Crystals of three elements compared by net spin moment per atom, density of states near the Fermi level and Fermi velocity

Computed with TPSS (VASP 6.6.1): net spin moment per atom, density of states near the Fermi level and Fermi velocity for 7 crystals of three elements. All structures had been relaxed with PBE before these runs. The mean atomic mass column is taken from the formula, not calculated.

| crystal | structure | mean atomic mass (u) | net moment per atom (μB) | DOS within 0.2 eV of the Fermi level (states/eV per atom) | mean Fermi velocity (×10⁵ m/s) |
|---|---|---|---|---|---|
| Co2RhRu | Cm | 80.46 | 0.8 | 1.27 | 2.73 |
| CoNiPd2 | Cm | 82.62 | 0.8 | 1.19 | 2.63 |
| CoIr2Ru | C2/m | 136.11 | 0.4 | 1.12 | 4.25 |
| FeCoPd | P3m1 | 73.73 | 1.6 | 1.11 | 2.63 |
| CoPd2Pt | Cm | 116.71 | 0.7 | 1.06 | 3.07 |
| V2SiN | P4/mmm | 35.99 | 0.2 | 0.95 | 3.15 |
| TiAlAs2 | P-4m2 | 56.17 | 0.2 | 0.73 | 2.11 |

A higher density of states near the Fermi level usually goes with a larger net spin moment per atom. Co2RhRu and FeCoPd go against this: Co2RhRu has the higher density of states near the Fermi level (1.27 states/eV per atom vs 1.11 states/eV per atom), yet its net spin moment per atom is smaller (0.8 μB vs 1.6 μB). Mean net spin moment per atom: 1.0 μB for the 3 crystals that contain palladium, 0.4 μB for the others. The density of states near the Fermi level of CoIr2Ru and FeCoPd is nearly the same, 1.12 states/eV per atom vs 1.11 states/eV per atom, while the net spin moment per atom is 0.4 μB vs 1.6 μB.